Calculated values of Poisson's ratio, formation energy, density and mean nearest-neighbour distance for crystals that contain magnesium

This table collects our SevenNet-0 results for the Poisson's ratio, formation energy, density and mean nearest-neighbour distance of 14 crystals that contain magnesium. We run all calculations in SevenNet.

```
crystal	structure	Poisson's ratio	formation energy (eV/atom)	density (g/cm³)	mean nearest-neighbour distance (Å)
MgAuPt4	P-6	0.412	-0.32	17.2	2.82
Mg7HgTe8	Pm	0.351	-0.81	4.1	2.81
Cs3Mg3BrCl8	Cm	0.301	-2.00	3.2	2.77
MgCd3Te2Se2	P3m1	0.369	-0.69	5.0	2.72
Mg2Ni2Sn	P4/mbm	0.389	-0.20	5.7	2.57
MgZnSn2As4	Aem2	0.350	-0.24	4.7	2.54
MgZnCd2O4	P-4m2	0.378	-1.53	5.4	2.07
Mg5Sn2O7	C2/m	0.247	-2.16	4.3	2.07
Mg5CuO6	Cm	0.345	-2.29	3.4	2.03
MgZn3Cd2O6	P31m	0.372	-1.50	5.4	2.02
MgAl2Ga2CdO8	Imm2	0.336	-2.31	5.0	1.97
MgSi2Ge2Sn3N8	P1	0.290	-0.32	5.4	1.89
Mg2SiGeN4	Pc	0.276	-0.92	3.7	1.87
MgZnSiGeO6	R3	0.313	-2.15	4.9	1.87
```

- Crystals with a higher density mostly have a higher Poisson's ratio as well.
- The tendency does not hold for MgSi2Ge2Sn3N8 and Mg7HgTe8. Although MgSi2Ge2Sn3N8 has the higher density of the two, 5.4 g/cm³ against 4.1 g/cm³, its Poisson's ratio of 0.290 is lower than the 0.351 of Mg7HgTe8.
- The comparison of Mg5Sn2O7 with Cs3Mg3BrCl8 gives a further exception. Although Mg5Sn2O7 has the higher density, with 4.3 g/cm³ against 3.2 g/cm³, its Poisson's ratio (0.247) is lower than the value for Cs3Mg3BrCl8 (0.301).
- Averaged over the 3 crystals that contain germanium, the Poisson's ratio is 0.293, against 0.350 for the remaining crystals.
- Mg5Sn2O7 gives the lowest Poisson's ratio we find in this table, 0.247, while MgAuPt4 gives the highest Poisson's ratio, 0.412.